# Point defects in crystals that contain tungsten: substitution energy, change in volume per atom, density of states near the Fermi level and distance to the site's neighbours

For 18 point defects in crystals that contain tungsten, the substitution energy, change in volume per atom, density of states near the Fermi level and distance to the site's neighbours given below were calculated with PBE using the unnamed code.

| crystal | crystal structure | defect | substitution energy (eV) | change in volume (%) | DOS within 0.4 eV of the Fermi level (states/eV per atom) | mean distance to neighbours (Å) |
|---|---|---|---|---|---|---|
| Nb2W | P-3m1 | V-doped, +1% biaxial strain in the (0001) plane, cell of 27 atoms | 0.358 | −0.28 | 0.98 | 2.818 |
| Al10WMo | P312 | Ge-doped, cell of 48 atoms | 0.568 | 0.08 | 0.21 | 2.808 |
| W | bcc | Hf-doped, cell of 32 atoms | −0.161 | 0.74 | 0.44 | 2.804 |
| WSiGe | Pmmn | Zr-doped, cell of 24 atoms | −0.922 | 2.30 | 0.26 | 2.761 |
| WGe2 | Immm | Ti-doped, +0.8% biaxial strain in the (100) plane, cell of 27 atoms | −1.407 | 0.12 | 0.33 | 2.752 |
| W2Mo5 | C2/m | Cr-doped, cell of 28 atoms | 0.355 | −0.81 | 0.61 | 2.714 |
| Ti3WSi8 | Amm2 | Sn-doped, cell of 48 atoms | 1.454 | 1.67 | 0.42 | 2.696 |
| HfW2 | cubic Laves | Re-doped, cell of 24 atoms | −0.542 | −0.44 | 0.44 | 2.678 |
| W3MoSi8 | Cmmm | Ga-doped, cell of 36 atoms | 0.570 | 0.49 | 0.16 | 2.659 |
| AlWMo2N4 | Cm | S-doped, cell of 24 atoms | −1.154 | −0.97 | 0.38 | 2.419 |
| HfWN2 | P-6m2 | Cl-doped, cell of 36 atoms | 5.279 | 2.35 | 0.27 | 2.383 |
| AlGaW2B2 | Amm2 | Ge-doped, cell of 30 atoms | 1.163 | 0.26 | 0.23 | 2.378 |
| W2MoN3 | P3m1 | In-doped, cell of 48 atoms | 2.508 | 1.52 | 0.64 | 2.337 |
| WMoN2 | P3m1 | S-doped, cell of 32 atoms | 1.992 | 2.84 | 0.44 | 2.321 |
| TaWN2 | Pmm2 | O-doped, cell of 24 atoms | −0.036 | 0.36 | 0.44 | 2.269 |
| CoWP | Pnma | Mn-doped, cell of 24 atoms | 0.002 | 0.11 | 0.66 | 2.261 |
| Ti3WC4 | R-3m | Hf-doped, cell of 32 atoms | 0.221 | 1.51 | 0.28 | 2.232 |
| TaW2Mo2N5 | P-6m2 | Nb-doped, cell of 40 atoms | −2.291 | 0.26 | 0.49 | 2.214 |

The distance to the site's neighbours of these crystals shows no clear dependence on their change in volume per atom. V-doped Nb2W has the largest distance to the site's neighbours in the table, at 2.818 Å, and Nb-doped TaW2Mo2N5 the smallest, at 2.214 Å. For the 6 crystals that contain nitrogen, the mean distance to the site's neighbours is 2.324 Å, against 2.630 Å for the others.

Defect energies are for neutral defects, with atoms exchanged with the pure elements.